# Crystals that contain oxygen and their density, band gap, effective electron mass and mean nearest-neighbour distance

For 7 crystals that contain oxygen, the density, band gap, effective electron mass and mean nearest-neighbour distance were calculated with PBE+D3, using Quantum ESPRESSO, and the results are collected in the following table.

| crystal | structure | density (g/cm³) | band gap (eV) | electron mass (mₑ) | mean nearest-neighbour distance (Å) |
|---|---|---|---|---|---|
| MgCO3 | R-3c | 2.95 | 5.04 | 1.186 | 1.4586 |
| CaCdC2O6 | R-3 | 3.72 | 3.45 | 0.855 | 1.5062 |
| CaCO3 | R-3c | 2.67 | 5.08 | 1.842 | 1.5109 |
| NaNO2 | Imm2 | 2.11 | 2.44 | 2.994 | 1.5721 |
| K2CaC2O6 | R-3m | 2.55 | 4.48 | 0.681 | 1.6724 |
| BiPO4 | Cmcm | 6.19 | 3.81 | 0.558 | 1.6974 |
| Mg4SiSnO8 | F-43m | 4.17 | 3.11 | 0.333 | 1.8815 |

A tendency can be seen in the table: a higher density mostly comes with a smaller effective electron mass. An exception is MgCO3. Its density of 2.95 g/cm³ exceeds the 2.55 g/cm³ of K2CaC2O6, but its effective electron mass, 1.186 mₑ, is larger than that of K2CaC2O6, 0.681 mₑ. Averaged over the 4 crystals that contain carbon, the density is 2.97 g/cm³. For the remaining crystals the mean is 4.16 g/cm³.